## Crystals of space group R-3m and their calculated minimum direct gaps

I ran AM05 calculations in ABINIT for 6 crystals of space group R-3m, and the table gives the resulting minimum direct gaps. Structural relaxation was carried out separately, with PBEsol, prior to these calculations. The mean atomic mass follows from the formula alone and was not calculated.

```
crystal  mean atomic mass (u)  minimum direct gap (eV)
LiAlO2                     16                     6.53
Al3NO3                     20                     4.16
Na2ClF                     25                     4.37
Na2BrF                     36                     3.19
Na2IF                      48                     1.92
NaTaN2                     58                     1.86
```

- The largest minimum direct gap in the table belongs to LiAlO2 (6.53 eV), and the smallest to NaTaN2 (1.86 eV).
- Crystals with a larger minimum direct gap tend to have a lower mean atomic mass, although the trend is not strict.
- This does not hold for Na2ClF and Al3NO3. Although the minimum direct gap of Na2ClF is larger (4.37 eV compared with 4.16 eV), its mean atomic mass is higher (25 u compared with 20 u).
- Along Na2ClF 4.37 eV, Na2BrF 3.19 eV, Na2IF 1.92 eV, where a single element moves down its group, each step gives a smaller minimum direct gap.